Data on crystals of three elements: minimum direct gaps

The minimum direct gaps of the 15 crystals of three elements in the following table are calculated values, obtained with r2SCANh as implemented in the unnamed plane-wave code. The calculations start from structures that had already been relaxed with PBEsol. Unlike the other columns, the mean atomic mass is derived from the formula rather than calculated.

```
crystal             minimum direct gap (eV)  mean atomic mass (u)
GeSn2N4 (P2_1/m)                        1.7                  52.3
Ga3As2P (P3m1)                          1.9                  65.0
Mg3ZnO4 (P4/mmm)                        5.2                  25.3
In3As2P (P3m1)                          0.8                  87.5
SnSiO4 (Cmmm)                           3.8                  35.1
Mg3Zn2O5 (I4/mmm)                       4.8                  28.4
MgZn3O4 (P3m1)                          2.6                  35.6
ScInN2 (C2/m)                           2.6                  46.9
Al3As2P (P3m1)                          3.3                  43.6
Ta3VO10 (Pm)                            2.8                  53.8
Zn4Se3S (R3m)                           2.6                  66.3
Mg3Zn2Se5 (I4/mmm)                      1.5                  59.9
Zr2Pb3S7 (I4/mmm)                       1.8                  85.7
HfSiO4 (Cmmm)                           3.3                  45.1
MgCd3O4 (P3m1)                          1.3                  53.2
```

Among the entries, Mg3ZnO4 has the largest minimum direct gap at 5.2 eV, while In3As2P has the smallest, at 0.8 eV. In general, a higher mean atomic mass goes along with a smaller minimum direct gap in this set. This is not without exceptions. Zn4Se3S, whose mean atomic mass of 66.3 u is higher than that of GeSn2N4 (52.3 u), has a minimum direct gap of 2.6 eV, which is larger than the 1.7 eV of GeSn2N4. In the series Al3As2P 3.3 eV, Ga3As2P 1.9 eV, In3As2P 0.8 eV, each step down the group brings a decrease in the minimum direct gap. For the 7 crystals that contain oxygen, the mean minimum direct gap comes to 3.4 eV, and for the others to 2.0 eV.